**Point defects in crystals that contain calcium, computed defect formation energy, maximum shift of a host atom and outward shift of the neighbours**

Calculations with PET-OMat-S in UPET 0.3.1 were carried out for 7 point defects in crystals that contain calcium. The table gives the resulting defect formation energy, maximum shift of a host atom and outward shift of the neighbours.

```
crystal	crystal structure	defect	defect formation energy (eV)	max. shift of a host atom (Å)	mean outward shift of neighbours (Å)
Ca2Si3C	R32	C vacancy, cell of 23 atoms	-0.69	0.437	0.22
SrCa	P4/mmm	Sr vacancy, cell of 31 atoms	0.93	0.157	-0.05
CaSi2	R-3m	Si vacancy (site 2 of 2), cell of 23 atoms	1.62	0.113	0.05
CaAl2	cubic Laves	Ca vacancy, cell of 23 atoms	2.13	0.226	-0.01
CaLiN	Pnma	Ca vacancy, cell of 23 atoms	4.10	2.749	-0.49
Ca6BiPCl6	P4/mmm	Cl vacancy (site 2 of 3), cell of 27 atoms	4.35	0.081	0.08
BaCaGa4O8	Imm2	Ga vacancy, cell of 27 atoms	9.26	0.312	0.19
```

The table does not suggest any clear connection between the defect formation energy and the maximum shift of a host atom. The defect formation energy ranges from -0.69 eV for the C vacancy in Ca2Si3C to 9.26 eV for the Ga vacancy in BaCaGa4O8.

All defects are taken as neutral. Their energies are given for exchange of atoms with the pure elements.